Table of energy above the bulk and electron affinity for sheets that contain selenium

This entry collects energy above the bulk and electron affinity for 15 sheets that contain selenium. None of the values is measured: I calculated all of them in VASP with r2SCAN+D3(BJ).

\begin{tabular}{lrrr}
\hline
crystal & form & energy above the bulk (J/m²) & electron affinity (eV) \\
\hline
In6Te2Se3S & 2 layers & 0.22 & 4.3 \\
GaSe & single layer & 0.26 & 3.5 \\
Sn2SeS3 & single layer & 0.28 & 5.2 \\
GeSnSe2S2 & single layer & 0.28 & 5.6 \\
Hf3SnSe2S6 & single layer & 0.30 & 6.2 \\
Sn2Se3S & 2 layers & 0.31 & 5.3 \\
Bi2Te2Se & 3 layers & 0.31 & 4.6 \\
ScSiSe3 & 4 layers & 0.31 & 4.9 \\
GeSe2 & 4 layers & 0.33 & 5.8 \\
ZrHf2Se5S & 2 layers & 0.35 & 5.0 \\
Hf3Se5S & 2 layers & 0.35 & 5.0 \\
HfSe2 & 3 layers & 0.36 & 5.0 \\
As2Se3 & 2 layers & 0.41 & 4.4 \\
PtSeS & single layer & 0.41 & 4.4 \\
WSe2 & single layer & 0.46 & 3.6 \\
\hline
\end{tabular}

Sorting the crystals by energy above the bulk brings no clear order into their electron affinity. Of the crystals listed, WSe2 has the highest energy above the bulk, 0.46 J/m², and In6Te2Se3S the lowest, 0.22 J/m².